**Hafnium vacancies: outward shift of the neighbours, maximum shift of a host atom and density of states near the Fermi level from calculations**

The table below lists 15 hafnium vacancies with their outward shift of the neighbours, maximum shift of a host atom and density of states near the Fermi level. All of these values come from PBEsol calculations run in VASP.

| crystal | crystal structure | defect | mean outward shift of neighbours (Å) | max. shift of a host atom (Å) | DOS within 0.4 eV of the Fermi level (states/eV per atom) |
|---|---|---|---|---|---|
| Hf5CN4 | Immm | Hf vacancy (site 2 of 3), cell of 29 atoms | 0.082 | 0.10 | 0.229 |
| HfNb3N4 | P-6m2 | Hf vacancy, cell of 31 atoms | 0.043 | 0.05 | 0.249 |
| HfTi3C2N2 | Pmmm | Hf vacancy, cell of 31 atoms | 0.026 | 0.08 | 0.278 |
| Hf2TiCN2 | P-3m1 | Hf vacancy, cell of 23 atoms | 0.083 | 0.12 | 0.282 |
| Hf2Ti2CN3 | R3m | Hf vacancy (next to 6 N), cell of 31 atoms | 0.078 | 0.08 | 0.296 |
| ZrHf5C6 | C2/m | Hf vacancy (site 1 of 3), cell of 23 atoms | 0.092 | 0.10 | 0.328 |
| Hf4Al2CN | P-3m1 | Hf vacancy (next to 3 N), cell of 31 atoms | 0.103 | 0.10 | 0.346 |
| HfTi2N3 | P-3m1 | Hf vacancy, cell of 47 atoms | 0.057 | 0.09 | 0.363 |
| Hf3Ru3BiAs2 | P3 | Hf vacancy, cell of 26 atoms | -0.036 | 0.55 | 0.432 |
| Hf2InC | P6_3/mmc | Hf vacancy, cell of 31 atoms | 0.105 | 0.11 | 0.441 |
| HfCo2Si2 | I4/mmm | Hf vacancy, cell of 24 atoms | 0.000 | 0.08 | 0.528 |
| HfAlNi | P-62m | Hf vacancy, cell of 26 atoms | -0.066 | 0.48 | 0.563 |
| HfCoNiSi2 | I-4m2 | Hf vacancy, cell of 24 atoms | -0.002 | 0.08 | 0.641 |
| MgHf | R-3m | Hf vacancy, cell of 31 atoms | 0.009 | 0.06 | 0.804 |
| MgZrHf2 | Pmm2 | Hf vacancy (site 3 of 4), cell of 23 atoms | -0.018 | 0.09 | 1.096 |

Sorting by maximum shift of a host atom tells you little about the outward shift of the neighbours. The two don't follow each other in any obvious way in this set. Of all the crystals here, the Hf vacancy in Hf3Ru3BiAs2 has the largest maximum shift of a host atom, at 0.55 Å, and the Hf vacancy in HfNb3N4 has the smallest, at 0.05 Å.